## Table of elastic constant C44 and formation energy for crystals that contain phosphorus

We calculated the elastic constant C44 and formation energy of 11 crystals that contain phosphorus with HSE06, using VASP. The table collects the results.

\begin{tabular}{lrr}
\hline
crystal & C44 (GPa) & formation energy (eV/atom) \\
\hline
ScCdPS (R3m) & 12.2 & -0.991 \\
InCdPS (R3m) & 23.2 & -0.525 \\
AlCdPS (R3m) & 28.8 & -0.739 \\
MgPbP2 (I-42d) & 36.9 & -0.163 \\
CaMg2AsP (P3m1) & 45.3 & -1.074 \\
CdGeP2 (I-42d) & 53.6 & -0.154 \\
MgSiP2 (I-42d) & 56.7 & -0.494 \\
CdSiP2 (I-42d) & 58.8 & -0.266 \\
Al4GaAs3P2 (I-4m2) & 61.4 & -0.625 \\
NbRuP (half-Heusler) & 103.2 & -0.812 \\
B2AsP (P-4m2) & 178.1 & -0.293 \\
\hline
\end{tabular}

- The elastic constant C44 ranges from 12.2 GPa for ScCdPS up to 178.1 GPa for B2AsP.
- The elastic constant C44 and the formation energy vary here without any clear connection.
- Of the crystals here, 3 contain sulfur. The elastic constant C44 averages 21.4 GPa among them and 74.2 GPa among the rest.